**Computed ionisation energy, band gap and electron affinity across films with (11-20) faces that contain tellurium**

The table lists the ionisation energy, band gap and electron affinity of 14 films with (11-20) faces that contain tellurium, calculated with HSE06 in VASP 6.6.1. The crystal structures had been relaxed beforehand with r2SCAN.

```
crystal            crystal structure                    film  ionisation energy (eV)  band gap (eV)  electron affinity (eV)
Mg2TeSe(11-20)                     –  8 Å, Te at the surface                    6.63           3.56                    3.07
MgTe(11-20)                 wurtzite                   6.9 Å                    6.34           3.48                    2.86
Mg2Cd3Te5(11-20)                 R3m                   4.6 Å                    6.13           3.06                    3.06
Zn2TeSe(11-20)                   R3m                   6.2 Å                    5.98           2.59                    3.39
CdPbTeSe(11-20)                  R3m                   6.4 Å                    5.38           2.30                    3.08
ZnCd4Te4Se(11-20)                R3m                   6.7 Å                    5.83           2.28                    3.55
Zn4HgTe5(11-20)                  R3m                   8.7 Å                    5.65           2.16                    3.49
CdHgTeS(11-20)                  P3m1                   6.6 Å                    6.09           2.15                    3.94
HgCdTe2(11-20)                  P3m1                   9.2 Å                    5.70           1.82                    3.88
SnPb4Te5(11-20)                 R-3m                   4.5 Å                    5.02           1.55                    3.47
CdHg2Te2Se(11-20)               P3m1                   9.2 Å                    5.62           1.54                    4.08
PbTe(11-20)                NiAs type                   9.0 Å                    4.80           1.10                    3.70
Sn3TeSeS(11-20)                 P3m1                   6.4 Å                    4.66           0.79                    3.87
Pb2TeS(11-20)                   R-3m                  10.9 Å                    4.75           0.63                    4.11
```

Where the band gap is larger, the electron affinity is usually smaller. CdHgTeS(11-20) and PbTe(11-20) run against this tendency: CdHgTeS(11-20) has the larger band gap (2.15 eV against 1.10 eV), yet its electron affinity is larger (3.94 eV against 3.70 eV). One more deviation occurs between ZnCd4Te4Se(11-20) and SnPb4Te5(11-20). Despite the larger band gap of ZnCd4Te4Se(11-20) (2.28 eV, compared with 1.55 eV for SnPb4Te5(11-20)), its electron affinity is larger: 3.55 eV against 3.47 eV. The 3 crystals that contain magnesium have a mean electron affinity of 3.00 eV, the others one of 3.69 eV.